Crystals of the NiAs type and their mean nearest-neighbour distance and density

Below are 11 crystals of the NiAs type. We calculated their mean nearest-neighbour distance and density with r2SCAN+SOC, using the unnamed code. The column with mean atomic mass is not a result of the calculations. It follows directly from the formula.

| crystal | mean atomic mass (u) | mean nearest-neighbour distance (Å) | density (g/cm³) |
|---|---|---|---|
| CaTe | 83.84 | 3.20 | 4.24 |
| MgTe | 75.95 | 2.98 | 4.79 |
| SrO | 51.81 | 2.57 | 5.09 |
| BaO | 76.66 | 2.74 | 6.20 |
| ZrSe | 85.10 | 2.76 | 7.07 |
| ZrTe | 109.41 | 2.93 | 7.53 |
| NbCu | 78.23 | 2.47 | 7.96 |
| AgSn | 113.29 | 2.84 | 8.15 |
| NbPt | 143.99 | 2.68 | 12.63 |
| AuBi | 202.97 | 2.90 | 13.08 |
| AuPb | 202.08 | 2.89 | 13.34 |

AuPb has the highest density in the table, with 13.34 g/cm³. CaTe has the lowest density, with 4.24 g/cm³. Crystals with a higher mean atomic mass tend to have a higher density as well. Not all crystals follow it. CaTe has a higher mean atomic mass than SrO, 83.84 u versus 51.81 u. Its density, however, is lower: 4.24 g/cm³ versus 5.09 g/cm³. CaTe is less dense than SrO because its atoms take up more room (32.80 Å³ against 16.91 Å³). This outweighs their higher mass. Density is mean atomic mass divided by volume per atom. The mean density is 5.52 g/cm³ for the 3 crystals that contain tellurium. It is 9.19 g/cm³ for the remaining crystals.